Calculations with PET-OMat-S, carried out in UPET, provided the Young's modulus, elastic constant C12 and mean nearest-neighbour distance of the 12 crystals that contain aluminium given in the table.

```
crystal,structure,Young's modulus (GPa),C12 (GPa),mean nearest-neighbour distance (Å)
TiAl2Ag,P-6m2,141.5,70,2.7994
Al2SbAs,P4/mmm,51.4,71,2.7723
TiAl10W,P312,184.7,56,2.7715
Sc3Al3Ga2Ru,P-62m,140.9,49,2.6765
TiTaAl3Co3,P-4m2,154.6,128,2.6258
AlCuTe2,I-42d,56.0,41,2.6139
TiAlNiRu,P4mm,226.3,127,2.5856
Al2Ni2CuPt,P4mm,135.4,158,2.4968
Al4NiRu,R-3m,99.6,90,2.4792
Al5As3P2,I-4m2,105.5,28,2.4306
Al2B3Sb5,R3m,92.3,29,2.3906
Ta5AlC6,P-3m1,416.4,175,2.2197
```

The mean nearest-neighbour distance ranges from 2.2197 Å for Ta5AlC6 to 2.7994 Å for TiAl2Ag. The mean nearest-neighbour distance does not follow the elastic constant C12 in any clear way for these crystals.